Listed below are the maximum shift of a host atom and gap between filled and empty levels of 16 point defects in crystals that contain sulfur. The numbers come from calculations with PBEsol as the method and VASP 6.6.1 as the code.

```
crystal	crystal structure	defect	max. shift of a host atom (Å)	gap between filled and empty levels (eV)
Sn2PbSe2S	P-3m1	Cu interstitial, cell of 25 atoms	0.21	0.00
HfTiSO	P3m1	Ti-on-Hf antisite, cell of 36 atoms	0.05	0.00
Bi2SO2	I4/mmm	S-on-Bi antisite, cell of 25 atoms	0.64	0.00
Zn3Hg2Se3S2	R3m	Hg vacancy (next to 3 S and 1 Se), cell of 29 atoms	0.24	0.00
Sb4Te3Se2S	–	Sb vacancy (next to 2 S, 3 Se and 1 Te), sheet, cell of 19 atoms	0.38	0.00
Sn4Se3S5	Cm	Sn interstitial, cell of 25 atoms	0.32	0.00
AgSbS2	C2/c	Sb vacancy, cell of 31 atoms	0.98	0.00
Hg6Te5S	P3m1	Te-on-Hg antisite (site 3 of 6), cell of 36 atoms	0.24	0.07
Pb3SeS2	P-3m1	S vacancy (site 2 of 2), cell of 35 atoms	0.08	0.13
CdPb2SeS2	P-3m1	Se vacancy, cell of 23 atoms	0.12	0.38
CdS	I4/mmm	S interstitial, +3% biaxial strain in the (001) plane, cell of 33 atoms	0.98	0.44
FeRuS4	P2/m	Fe-on-Ru antisite, +1.5% biaxial strain in the (010) plane, cell of 24 atoms	0.07	0.64
SrMg2CS	P3m1	S vacancy, cell of 29 atoms	0.18	1.04
Cd2SbPS6	–	S vacancy (3-fold site), sheet, cell of 29 atoms	0.42	1.44
Ba3SnS5	I4/mcm	S vacancy (6-fold site), cell of 35 atoms	0.54	1.76
Mg2Zn3S5	R3m	Mg-on-Zn antisite (site 3 of 3), cell of 30 atoms	0.09	2.43
```

A mean maximum shift of a host atom of 0.59 Å is found for the 3 crystals that contain antimony, compared with 0.29 Å for all others. Between the maximum shift of a host atom and the gap between filled and empty levels, no consistent trend can be seen here.